## Elastic constant C12 and density computed for crystals of space group P3m1

Below are calculated values of the elastic constant C12 and density for 13 crystals of space group P3m1, obtained with PET-OMat-S in UPET.

```
crystal     C12 (GPa)  density (g/cm³)
Li3Mg5          22.91            1.368
In3SbP2         30.03            4.938
Si5Ge5C2        36.90            3.977
Be2CdHgS4       42.37            4.743
Si5Ge3C4        50.21            3.933
CoAgAu4Sn6      60.73           10.209
Li3Cu3AsP       64.78            4.766
TiCrN           83.27            5.759
Ga2NiAu         87.45           10.416
Al6NiPt3       100.97            8.519
NiPtGe3        107.22            9.315
Cu3AgPt2       121.08           13.438
ZrHfMo4N6      144.20            9.510
```

The highest elastic constant C12 in the table belongs to ZrHfMo4N6, at 144.20 GPa, while Li3Mg5 has the lowest, at 22.91 GPa. As a rule, though not in every case, the crystals with a higher elastic constant C12 are also those with a higher density. Si5Ge3C4 and In3SbP2 run against this tendency. Although the elastic constant C12 of Si5Ge3C4 is higher, 50.21 GPa as against 30.03 GPa, its density (3.933 g/cm³) is lower than that of In3SbP2 (4.938 g/cm³).